For 11 crystals that contain tin, the mean nearest-neighbour distance and density were calculated with PET-OMAD-S in UPET 0.3.1 and are given in the table. Values of the mean atomic mass derive from the formula rather than from the calculations.

```
crystal                mean nearest-neighbour distance (Å)  density (g/cm³)  mean atomic mass (u)
SnTe2 (Fd-3m)                                         2.97             6.90                 124.6
Sr3SnTe4 (Pm-3m)                                      3.27             5.32                 111.5
SnPb4S5 (I4/mmm)                                      2.91             7.26                 110.8
Ge2SnAs (Pmm2)                                        2.73             6.74                  84.7
SiGeSn2 (Pmm2)                                        2.55             5.10                  84.5
Ge5Sn2C (Pm)                                          2.34             5.62                  76.6
TiNiSn (half-Heusler)                                 2.54             7.40                  75.1
SiSn (Cc)                                             2.47             4.61                  73.4
ZnSnN2 (P-4m2)                                        2.05             6.58                  53.0
K2GeSnCl6 (P4/mmm)                                    2.82             2.65                  48.2
SiSnC2 (Pmm2)                                         1.83             4.62                  42.7
```

The mean nearest-neighbour distance mostly increases along with the mean atomic mass. An exception is Ge5Sn2C: its mean atomic mass is higher than that of K2GeSnCl6 (76.6 u against 48.2 u), yet its mean nearest-neighbour distance is smaller (2.34 Å against 2.82 Å).